## Ionisation energy and minimum direct gap across a set of films that contain lithium

The table gives calculated values of the ionisation energy and minimum direct gap for 8 films that contain lithium. The calculations were done in GPAW with MS2. For the relaxation of the crystal structures, PBEsol was used, a different method from the one behind these values.

| crystal | crystal structure | film | ionisation energy (eV) | minimum direct gap (eV) |
|---|---|---|---|---|
| CsLi2Cl3(110) | Cmcm | 7.3 Å | 7.2 | 6.07 |
| Li2BrCl(11-20) | P3m1 | 16.0 Å | 7.5 | 5.98 |
| LiBr(11-20) | – | 8 Å, Br at the surface | 7.5 | 5.82 |
| Li2BrF(11-20) | – | 8 Å, F at the surface | 6.6 | 5.46 |
| Li2IBr(11-20) | – | 8 Å, I at the surface | 7.0 | 5.31 |
| NaLi2H3(10-10) | P-3m1 | 13.1 Å | 4.4 | 3.41 |
| LiAgCl2(110) | P4/mmm | 13.3 Å | 4.9 | 3.18 |
| KNaLi2Te2(110) | Pmma | 9.3 Å | 4.4 | 2.53 |

When the crystals are compared, those with a larger minimum direct gap usually also show a higher ionisation energy, though there may be exceptions. CsLi2Cl3(110) departs from this tendency: its minimum direct gap is larger than that of LiBr(11-20) (6.07 eV against 5.82 eV), yet its ionisation energy is lower (7.2 eV against 7.5 eV). Taking only the 4 crystals that contain bromine, the mean ionisation energy comes out as 7.2 eV, compared with 5.2 eV for the remaining ones.